HSE06 calculations in VASP give the minimum direct gap, mean nearest-neighbour distance and elastic constant C44 shown below for 20 crystals that contain aluminium.

```json
[
  {"crystal": "AlN", "structure": "wurtzite", "minimum direct gap (eV)": 5.6, "mean nearest-neighbour distance (Å)": 1.886, "C44 (GPa)": 123.2},
  {"crystal": "LaAlO3", "structure": "R-3c", "minimum direct gap (eV)": 5.5, "mean nearest-neighbour distance (Å)": 2.019, "C44 (GPa)": 115.2},
  {"crystal": "Sr2NbAlO6", "structure": "Fm-3m", "minimum direct gap (eV)": 4.6, "mean nearest-neighbour distance (Å)": 2.087, "C44 (GPa)": 130.4},
  {"crystal": "Ca2NbAlO6", "structure": "Fm-3m", "minimum direct gap (eV)": 4.6, "mean nearest-neighbour distance (Å)": 2.050, "C44 (GPa)": 113.8},
  {"crystal": "NbAlPb2O6", "structure": "Fm-3m", "minimum direct gap (eV)": 3.8, "mean nearest-neighbour distance (Å)": 2.103, "C44 (GPa)": 117.8},
  {"crystal": "Al4CN2O", "structure": "I-42m", "minimum direct gap (eV)": 3.6, "mean nearest-neighbour distance (Å)": 1.905, "C44 (GPa)": 161.4},
  {"crystal": "Al2CuAgO4", "structure": "P-6m2", "minimum direct gap (eV)": 3.5, "mean nearest-neighbour distance (Å)": 1.919, "C44 (GPa)": 22.6},
  {"crystal": "AlAgS2", "structure": "P3m1", "minimum direct gap (eV)": 3.0, "mean nearest-neighbour distance (Å)": 2.411, "C44 (GPa)": 22.3},
  {"crystal": "Mg2AlAgSe4", "structure": "I-42m", "minimum direct gap (eV)": 2.9, "mean nearest-neighbour distance (Å)": 2.474, "C44 (GPa)": 25.5},
  {"crystal": "AlCdPS", "structure": "R3m", "minimum direct gap (eV)": 2.8, "mean nearest-neighbour distance (Å)": 2.371, "C44 (GPa)": 28.8},
  {"crystal": "AlCd2AgS4", "structure": "I-42m", "minimum direct gap (eV)": 2.5, "mean nearest-neighbour distance (Å)": 2.372, "C44 (GPa)": 28.4},
  {"crystal": "Al4GaAs3P2", "structure": "I-4m2", "minimum direct gap (eV)": 2.3, "mean nearest-neighbour distance (Å)": 2.414, "C44 (GPa)": 61.4},
  {"crystal": "AlCuSe2", "structure": "I-42d", "minimum direct gap (eV)": 2.3, "mean nearest-neighbour distance (Å)": 2.411, "C44 (GPa)": 41.4},
  {"crystal": "AlCuTe2", "structure": "I-42d", "minimum direct gap (eV)": 2.2, "mean nearest-neighbour distance (Å)": 2.614, "C44 (GPa)": 34.8},
  {"crystal": "AlAgTe2", "structure": "I-42d", "minimum direct gap (eV)": 2.1, "mean nearest-neighbour distance (Å)": 2.675, "C44 (GPa)": 24.3},
  {"crystal": "Al4CSN2", "structure": "I-42m", "minimum direct gap (eV)": 1.9, "mean nearest-neighbour distance (Å)": 1.972, "C44 (GPa)": 136.4},
  {"crystal": "AlCd2AgSe4", "structure": "I-42m", "minimum direct gap (eV)": 1.9, "mean nearest-neighbour distance (Å)": 2.498, "C44 (GPa)": 24.9},
  {"crystal": "AlCd2AgTe4", "structure": "I-42m", "minimum direct gap (eV)": 1.8, "mean nearest-neighbour distance (Å)": 2.707, "C44 (GPa)": 21.9},
  {"crystal": "AlAgTe2", "structure": "P-4m2", "minimum direct gap (eV)": 1.4, "mean nearest-neighbour distance (Å)": 2.685, "C44 (GPa)": 22.3},
  {"crystal": "Al4SeCN2", "structure": "I-42m", "minimum direct gap (eV)": 1.4, "mean nearest-neighbour distance (Å)": 1.994, "C44 (GPa)": 129.7}
]
```

Values of elastic constant C44 run from 21.9 GPa (AlCd2AgTe4) up to 161.4 GPa (Al4CN2O). Broadly, a crystal with a larger mean nearest-neighbour distance has a lower elastic constant C44. One case against the tendency is Al4GaAs3P2 versus Al2CuAgO4: mean nearest-neighbour distance 2.414 Å against 1.919 Å, but elastic constant C44 61.4 GPa against 22.6 GPa, so the elastic constant C44 of Al4GaAs3P2 is higher. Likewise, AlCuTe2 has a larger mean nearest-neighbour distance than AlAgS2 (2.614 Å versus 2.411 Å) but a higher elastic constant C44 (34.8 GPa versus 22.3 GPa). Although Al4CN2O and Al2CuAgO4 nearly match in mean nearest-neighbour distance (1.905 Å against 1.919 Å), their elastic constants C44 are clearly apart, 161.4 GPa against 22.6 GPa. Averaged over the 3 crystals that contain carbon, the elastic constant C44 is 142.5 GPa. For the rest it is 56.4 GPa. The series AlCd2AgS4 28.4 GPa, AlCd2AgSe4 24.9 GPa, AlCd2AgTe4 21.9 GPa shows an elastic constant C44 that falls at every step down the group.